Point defects in crystals that contain tin: distance to the site's neighbours and change in volume per atom

For 9 point defects in crystals that contain tin, we calculated the distance to the site's neighbours and change in volume per atom. The calculations used PBEsol and were carried out in the unnamed code.

```
crystal   crystal structure                      defect  mean distance to neighbours (Å)  change in volume (%)
SnO2                   Pbcn   P-doped, cell of 24 atoms                            2.189                 7.829
SrSnO3                 Pnma                      25% In                            2.139                 1.939
Au5Sn                   R32  Pb-doped, cell of 24 atoms                            2.991                 0.936
Si4Ge5Sn                R3m  Al-doped, cell of 40 atoms                            2.443                 0.347
SiGe2Sn                P3m1  Ga-doped, cell of 32 atoms                            2.450                 0.338
Ge2Sn3                   Cm                    8.33% Si                            2.908                -0.446
ZnSnSb2               I-42d  Al-doped, cell of 40 atoms                            2.673                -1.464
ZnSnP2                I-42d  Be-doped, cell of 32 atoms                            2.197                -3.539
Sn                  diamond   C-doped, cell of 32 atoms                            2.275                -4.511
```

Of all the crystals here, P-doped SnO2 has the largest change in volume per atom, at 7.829 %. C-doped Sn has the smallest, at -4.511 %. Knowing the change in volume per atom of a crystal here says little about its distance to the site's neighbours.